## Crystals of space group Immm that contain nitrogen: lattice parameter a, lattice parameter b and longitudinal speed of sound

Here we turn to 8 crystals of space group Immm that contain nitrogen. Their lattice parameter a, lattice parameter b and longitudinal speed of sound, as calculated with PET-MAD-S 1.6 in UPET, are listed in the table that follows.

| crystal | a (Å) | b (Å) | longitudinal speed of sound (km/s) |
|---|---|---|---|
| Ti3V2N5 | 2.9598 | 4.1845 | 8.9 |
| ScTi2N3 | 3.0451 | 4.3268 | 9.6 |
| HfTi4N5 | 3.0492 | 4.3137 | 7.8 |
| Sc2AlN3 | 3.0544 | 4.4310 | 10.1 |
| Ga2InN3 | 3.0694 | 4.4209 | 7.0 |
| ZrTi2N3 | 3.0842 | 4.3936 | 8.4 |
| Y2In3N5 | 3.3568 | 4.8082 | 6.3 |
| Y2InN3 | 3.4144 | 4.8645 | 6.7 |

The table suggests that the lattice parameter a generally follows the lattice parameter b: crystals whose lattice parameter b is larger mostly have a lattice parameter a that is larger too. The tendency does not hold for Sc2AlN3 and ZrTi2N3. With a larger lattice parameter b (4.4310 Å against 4.3936 Å), Sc2AlN3 still has a smaller lattice parameter a (3.0544 Å against 3.0842 Å).